# A comparison of defect formation energy and maximum gap near the Fermi level in point defects in crystals that contain sulfur

For this report, 12 point defects in crystals that contain sulfur were studied. Their defect formation energy and maximum gap near the Fermi level, as calculated with PBE+D3(BJ) in VASP 6.6.1, are shown in the table.

```
crystal,crystal structure,defect,defect formation energy (eV),max. gap near the Fermi level (eV)
HfSnS4,P-3m1,"Li interstitial, cell of 25 atoms",-1.8,0.89
TaReMo2S8,Pmm2,"Ta-on-Mo antisite (site 2 of 2), cell of 24 atoms",-0.5,0.36
In2SeS,P-3m1,"S-on-Se antisite, −1.5% biaxial strain in the (0001) plane, cell of 32 atoms",-0.3,0.83
ZrSn2Se2S4,P3m1,"Sn interstitial, cell of 37 atoms",0.5,0.25
SnSeS,P3m1,"Se vacancy (site 1 of 4), cell of 35 atoms",1.3,0.33
Ga8Se7S,P3m1,"H interstitial, cell of 49 atoms",1.5,0.70
Sb2SeSI2,Pmn2_1,"S-on-Sb antisite (3-fold site), cell of 24 atoms",1.9,0.46
Al6Se5S,Cm,"Al vacancy (site 6 of 6), cell of 35 atoms",2.4,1.40
GaInS2,R3m,"Ga vacancy, cell of 27 atoms",2.4,1.14
WMo3S8,Imm2,"S interstitial, cell of 25 atoms",2.8,0.48
W3MoS8,Pmm2,"S vacancy (site 1 of 4), cell of 23 atoms",3.5,0.43
HfS2,CdI2 type,"Hf interstitial, cell of 28 atoms",3.7,0.47
```

No clear tendency links the defect formation energy to the maximum gap near the Fermi level in these results.